Using G0W0@PBE in VASP, we calculated the band gaps of 12 crystals that contain arsenic, and the results are collected in the table below. The crystal structures had already been relaxed with r2SCAN before these calculations were made. The mean atomic mass in the table is not a calculated result, but follows directly from each formula.

| crystal | mean atomic mass (u) | band gap (eV) |
|---|---|---|
| FeAs2 (Pnnm) | 68.6 | 0.41 |
| GaAs (R-3m) | 72.3 | 0.70 |
| CaCd2As2 (P-3m1) | 82.9 | 0.71 |
| In3AsP2 (Imm2) | 80.2 | 0.73 |
| RuAs2 (Pnnm) | 83.6 | 0.76 |
| AlIn2As3 (Imm2) | 80.2 | 0.95 |
| Al2Ga4SbAs3P2 (Cm) | 61.8 | 1.20 |
| GaB2As2P (P3m1) | 45.4 | 1.27 |
| Al3SbAs2 (P3m1) | 58.8 | 1.32 |
| B3SbAs2 (Imm2) | 50.7 | 1.42 |
| Ga3AlAs4 (P-43m) | 67.0 | 1.59 |
| Al3SbAs2 (Cm) | 58.8 | 1.67 |

A higher mean atomic mass tends to go with a smaller band gap in this table. One pair that breaks the pattern is RuAs2 and FeAs2. Although RuAs2 has a higher mean atomic mass (83.6 u, compared with 68.6 u for FeAs2), its band gap is larger (0.76 eV, compared with 0.41 eV). Those 4 crystals that contain antimony come out at 1.40 eV for the mean band gap, and the remaining crystals at 0.89 eV.